For 10 crystals that contain sodium, I calculated the band gap and mean nearest-neighbour distance with vdW-DF2 in SIESTA 5.4.2. The results are in the table below. The mean atomic mass is simply derived from the formula and is not a calculated result.

```
crystal	band gap (eV)	mean atomic mass (u)	mean nearest-neighbour distance (Å)
NaHg2 (P6/mmm)	0.000	141	3.1201
K5NaTe3 (P-62m)	0.752	67	3.3231
K5NaSe3 (P-62m)	0.871	51	3.1231
K5NaS3 (P-62m)	1.113	35	3.0075
NaICl2O2 (Cmcm)	1.468	42	2.2412
NaH2IO2 (Cmcm)	2.073	31	1.9730
NaNbO3 (R3c)	2.727	33	2.0228
NaIO2F2 (Cmcm)	3.103	37	2.0513
NaCNO (R3m)	4.180	16	1.5371
NaCl (rock salt)	4.975	29	2.8488
```

There is a general tendency for the mean atomic mass to be higher where the mean nearest-neighbour distance is larger. For K5NaS3 and NaICl2O2 the tendency is reversed. The mean nearest-neighbour distance is 3.0075 Å for K5NaS3 and 2.2412 Å for NaICl2O2, while the mean atomic mass is 35 u and 42 u, so that the mean atomic mass of K5NaS3 is lower despite its larger mean nearest-neighbour distance. Another exception is NaCl, whose mean nearest-neighbour distance of 2.8488 Å is larger than that of NaNbO3 (2.0228 Å), while its mean atomic mass (29 u) is nonetheless lower than the value for NaNbO3 (33 u). For K5NaS3 3.0075 Å, K5NaSe3 3.1231 Å, K5NaTe3 3.3231 Å, in which one element is replaced by the next one down its group, the mean nearest-neighbour distance rises each time.

I should add that these calculations say nothing about whether every one of these crystals can be made. Some are known only on paper.